The table lists the effective electron mass and band gap of 10 crystals that contain cadmium, calculated at the PBEsol level with GPAW 26.7.0. The present calculations do not address whether each of these crystals can be prepared, and certain of them are purely hypothetical.

| crystal | structure | electron mass (mₑ) | band gap (eV) |
|---|---|---|---|
| Cd3TeSeS | Cm | 0.1 | 0.4 |
| CdPb3F8 | Pm-3m | 2.0 | 4.1 |
| Zn2Cd4Se3S3 | Pc | 0.1 | 0.8 |
| MgZn4CdTe6 | C2 | 0.1 | 1.2 |
| Mg3CdO4 | P3m1 | 0.3 | 1.2 |
| Cd6Te3SeS2 | Cm | 0.1 | 0.4 |
| NaCdHBr2 | Pmmm | 0.4 | 1.4 |
| Mg2Zn3CdS6 | P3m1 | 0.2 | 1.7 |
| Cd8Se7S | Pm | 0.1 | 0.6 |
| ZnCd3S4 | Cm | 0.1 | 1.2 |

For the 4 entries that contain selenium, the mean band gap amounts to 0.6 eV, as against 1.8 eV for the rest. Crystals with a larger effective electron mass tend to have a larger band gap. One departure from the trend concerns Mg3CdO4 and Mg2Zn3CdS6: the effective electron mass of Mg3CdO4 is larger (0.3 mₑ versus 0.2 mₑ), yet its band gap (1.2 eV) is smaller than that of Mg2Zn3CdS6 (1.7 eV).